In the following table I have gathered the maximum gap near the Fermi level, distance to the site's neighbours and change in volume per atom of 18 copper-doped crystals, which were obtained from PBEsol calculations carried out in the unnamed plane-wave code.

```
crystal     crystal structure                                                                defect  max. gap near the Fermi level (eV)  mean distance to neighbours (Å)  change in volume (%)
Zr3Ni3Sb4               I-43d                                            Cu-doped, cell of 40 atoms                               0.411                            2.681                 0.398
ScZnAlO4                  R3m    Cu-doped, −3% biaxial strain in the (0001) plane, cell of 28 atoms                               2.267                            1.951                 0.189
Na2Nb4O11                C2/m                                            Cu-doped, cell of 34 atoms                               1.272                            2.311                 0.182
Mg3ZnO4                 Pm-3m                                            Cu-doped, cell of 32 atoms                               1.517                            2.133                 0.087
GaN                  wurtzite                                            Cu-doped, cell of 36 atoms                               1.273                            1.974                -0.008
ZnAl2O4                spinel                                            Cu-doped, cell of 56 atoms                               3.086                            1.951                -0.016
TiZnO3                    R3c                                            Cu-doped, cell of 40 atoms                               1.565                            2.088                -0.076
GeO2                 P4_12_12                                            Cu-doped, cell of 24 atoms                               2.294                            1.810                -0.155
Nb2O5                    C2/c                                            Cu-doped, cell of 42 atoms                               1.790                            1.974                -0.509
SrTiO3                 I4/mcm                                            Cu-doped, cell of 40 atoms                               1.273                            1.943                -0.599
MgMoO4                   C2/m                                            Cu-doped, cell of 24 atoms                               2.115                            2.079                -1.119
Zn5HgTe5Se               P3m1                                            Cu-doped, cell of 36 atoms                               0.332                            2.505                -1.151
MgS                    P6_3mc                                            Cu-doped, cell of 32 atoms                               2.587                            2.315                -1.423
CdS                       R3m  Cu-doped, −0.75% biaxial strain in the (111) plane, cell of 32 atoms                               0.805                            2.286                -1.532
ZnCd5Te5S                P3m1                                            Cu-doped, cell of 36 atoms                               0.397                            2.465                -2.196
Pb7Te2S5                 C2/m                                            Cu-doped, cell of 28 atoms                               0.342                            2.773                -2.296
CdHgS2                 Pna2_1                                            Cu-doped, cell of 32 atoms                               0.250                            2.280                -2.638
Ag2S3                    Fdd2                                            Cu-doped, cell of 30 atoms                               1.054                            2.210                -5.540
```

The maximum gap near the Fermi level ranges from 0.250 eV for Cu-doped CdHgS2, which has the smallest maximum gap near the Fermi level, up to 3.086 eV for Cu-doped ZnAl2O4, which has the largest maximum gap near the Fermi level. The maximum gap near the Fermi level and the distance to the site's neighbours appear to be inversely linked, since a larger maximum gap near the Fermi level generally comes with a smaller distance to the site's neighbours in this set. An example that breaks the trend is Cu-doped MgS, whose maximum gap near the Fermi level of 2.587 eV is larger than the 1.273 eV of Cu-doped GaN, but whose distance to the site's neighbours of 2.315 Å is larger than the 1.974 Å of Cu-doped GaN. Among the 3 crystals that contain tellurium, the maximum gap near the Fermi level averages 0.357 eV, whereas the other crystals average 1.571 eV.